**Crystals of space group P3m1: mean nearest-neighbour distance and band gap**

Values of mean nearest-neighbour distance and band gap are given for 10 crystals of space group P3m1. All were obtained from PBE calculations performed with ABINIT 10.8.3.

```
crystal,mean nearest-neighbour distance (Å),band gap (eV)
SiSn3,2.7252,0.000
TiAlCu,2.6841,0.000
Al3InAsN3,2.0131,0.000
NaLiSO,2.0310,0.284
MgZn2TeS2,2.4495,0.480
AlIn2BN4,1.8422,0.580
Ti2Si3C5,1.9316,1.076
ScGa2InN4,2.0259,1.119
SiC7,1.5837,1.291
HfSn3O8,1.9311,2.101
```

Although their mean nearest-neighbour distance is almost equal, 2.0131 Å for Al3InAsN3 and 2.0259 Å for ScGa2InN4, the two differ clearly in band gap: 0.000 eV against 1.119 eV. The table shows a tendency for the mean nearest-neighbour distance and the band gap to vary in opposite directions. Contrary to this tendency, the band gap of MgZn2TeS2 (0.480 eV) is larger than that of Al3InAsN3 (0.000 eV), even though the mean nearest-neighbour distance of MgZn2TeS2 (2.4495 Å) is larger than that of Al3InAsN3 (2.0131 Å). In addition, ScGa2InN4 has a larger mean nearest-neighbour distance than AlIn2BN4 (2.0259 Å and 1.8422 Å, respectively) but a larger band gap (1.119 eV and 0.580 eV, respectively), which constitutes a further exception. The 3 crystals in the table that contain aluminium differ in mean band gap from the others: 0.193 eV compared with 0.907 eV.